The numbers in this table are calculated, not measured: mean nearest-neighbour distance and density for 8 crystals of space group Pm, from MACE-MPA-0 runs in MACE. The mean atomic mass doesn't depend on the calculations at all. It follows from the formula.

| crystal | mean nearest-neighbour distance (Å) | mean atomic mass (u) | density (g/cm³) |
|---|---|---|---|
| MgZnCu2O4 | 1.965 | 35.1 | 4.9 |
| CoNi2PtB4 | 1.966 | 51.8 | 9.9 |
| Ti2WMoC2N2 | 2.159 | 53.4 | 8.8 |
| AlIn2AsN2 | 2.147 | 59.9 | 5.7 |
| Ga3InAs2N2 | 2.124 | 62.7 | 5.7 |
| In3P2N | 2.349 | 70.1 | 5.2 |
| Mg2Zn2Te3Se | 2.657 | 80.1 | 4.4 |
| VCo4W3P4 | 2.267 | 80.2 | 11.3 |

Roughly speaking, mean nearest-neighbour distance follows mean atomic mass: a higher mean atomic mass mostly goes with a larger mean nearest-neighbour distance. Not every pair follows it. For Ga3InAs2N2 the mean atomic mass is 62.7 u and for Ti2WMoC2N2 it is 53.4 u, but the mean nearest-neighbour distance of Ga3InAs2N2 (2.124 Å) is smaller than that of Ti2WMoC2N2 (2.159 Å).